VASP 6.6.1 calculations at the PBE+D3(BJ) level supplied the mean nearest-neighbour distance, effective electron mass and minimum direct gap of the 11 crystals that contain indium collected here. No calculation is behind the mean atomic mass. The formula of each crystal determines it.

```
crystal,structure,mean nearest-neighbour distance (Å),electron mass (mₑ),mean atomic mass (u),minimum direct gap (eV)
ScInCS,P3m1,2.215,1.39,50.96,1.1
InB7N8,Amm2,1.479,0.64,18.91,0.7
InCuBr4,C2/m,2.667,0.39,83.00,0.4
In2PCl,R3m,2.651,0.20,74.02,1.2
In6Te3Se2S,Cm,2.732,0.16,105.14,0.8
Ga2InSe2S,Cm,2.442,0.12,74.04,0.8
Ga3In5Se5S3,Pm,2.506,0.11,79.64,0.6
Ga2In4Se5S,Cm,2.527,0.09,85.47,0.5
In4Se3S,Pmn2_1,2.615,0.09,91.03,0.5
In4Se3S,Pm,2.615,0.08,91.03,0.4
GaInSe2,R3m,2.572,0.07,85.62,0.3
```

The largest mean nearest-neighbour distance in the table belongs to In6Te3Se2S, at 2.732 Å, and the smallest mean nearest-neighbour distance to InB7N8, at 1.479 Å. Where the mean nearest-neighbour distance is larger, the mean atomic mass is usually higher too. One pair that goes against it is In2PCl and Ga2In4Se5S. Although In2PCl has the larger mean nearest-neighbour distance, 2.651 Å compared with 2.527 Å, its mean atomic mass of 74.02 u is lower than the 85.47 u of Ga2In4Se5S.